For 9 crystals of two elements, we calculated the density and density of states near the Fermi level. The calculations used r2SCAN+D3(BJ) and were carried out in the unnamed plane-wave code.

| crystal | structure | density (g/cm³) | DOS within 0.2 eV of the Fermi level (states/eV per atom) |
|---|---|---|---|
| KO3 | I4/mcm | 1.5 | 3.231 |
| VO2 | P4_2/mnm | 4.8 | 0.451 |
| Al2Cu | I4/mcm | 4.6 | 0.311 |
| Zr3O2 | R-3c | 7.1 | 0.189 |
| NbN | WC type | 8.3 | 0.090 |
| KC3 | I4/mcm | 1.1 | 2.315 |
| MoB | I4_1/amd | 8.7 | 0.307 |
| VSi2 | P6_422 | 4.8 | 0.540 |
| Cu3Sn | Pmmn | 9.4 | 0.255 |

Look down the table, and a pattern appears. A higher density generally goes with a lower density of states near the Fermi level. Compare MoB with Zr3O2. The density is 8.7 g/cm³ for MoB and 7.1 g/cm³ for Zr3O2. The density of states near the Fermi level is 0.307 states/eV per atom for MoB and 0.189 states/eV per atom for Zr3O2. So MoB has the higher density but the higher density of states near the Fermi level.